**Table of calculated maximum gap near the Fermi level, change in volume per atom and distance to the site's neighbours: point defects in crystals that contain zinc**

We calculate the maximum gap near the Fermi level, change in volume per atom and distance to the site's neighbours of 10 point defects in crystals that contain zinc with PBEsol, using Quantum ESPRESSO, and collect the values in the table below.

```
crystal     crystal structure                                                             defect  max. gap near the Fermi level (eV)  change in volume (%)  mean distance to neighbours (Å)
Zn2TeS                   P3m1                                          I-doped, cell of 32 atoms                               0.463                   1.1                           2.7881
Mg2Zn3O5                I-4m2                                                              20% F                               0.483                   5.9                           2.1317
Na2MgZnAs2              P-4m2  Al-doped, −2% biaxial strain in the (001) plane, cell of 24 atoms                               0.522                   1.0                           2.7737
Zn5Te4Se                  R3m                                         Hg-doped, cell of 40 atoms                               0.532                   1.1                           2.7623
ZnCdSe2                 P-4m2                                         Al-doped, cell of 32 atoms                               0.686                   1.3                           2.4364
K4ZnAsP                   R3m                                         Rb-doped, cell of 28 atoms                               0.868                   0.7                           3.6883
ZnCd2Te3                 P3m1                                         Li-doped, cell of 24 atoms                               0.937                  −0.1                           2.6992
TiZn2O4                P4_322                                         Sb-doped, cell of 28 atoms                               2.261                   3.9                           2.2271
Zn2SiGeN4                  Pc                                                            6.25% S                               2.302                   4.8                           2.2571
ZnCl2                   I-42d                                         Ag-doped, cell of 30 atoms                               2.932                   6.0                           2.4112
```

The largest change in volume per atom belongs to Ag-doped ZnCl2 (6.0 %), the smallest to Li-doped ZnCd2Te3 (−0.1 %). Where the distance to the site's neighbours is larger, the change in volume per atom is mostly smaller. I-doped Zn2TeS departs from this tendency: its distance to the site's neighbours is larger than that of Li-doped ZnCd2Te3 (2.7881 Å against 2.6992 Å), yet its change in volume per atom is larger (1.1 % against −0.1 %). Likewise, Ag-doped ZnCl2 reaches a larger distance to the site's neighbours than Sb-doped TiZn2O4, 2.4112 Å compared with 2.2271 Å, while its change in volume per atom is larger, with 6.0 % for Ag-doped ZnCl2 and 3.9 % for Sb-doped TiZn2O4. Among the 3 crystals that contain tellurium, the mean change in volume per atom is 0.7 %, against 3.4 % for all other entries. A close match in distance to the site's neighbours (2.4364 Å for Al-doped ZnCdSe2, 2.4112 Å for Ag-doped ZnCl2) comes with a clear difference in change in volume per atom (1.3 % for Al-doped ZnCdSe2, 6.0 % for Ag-doped ZnCl2).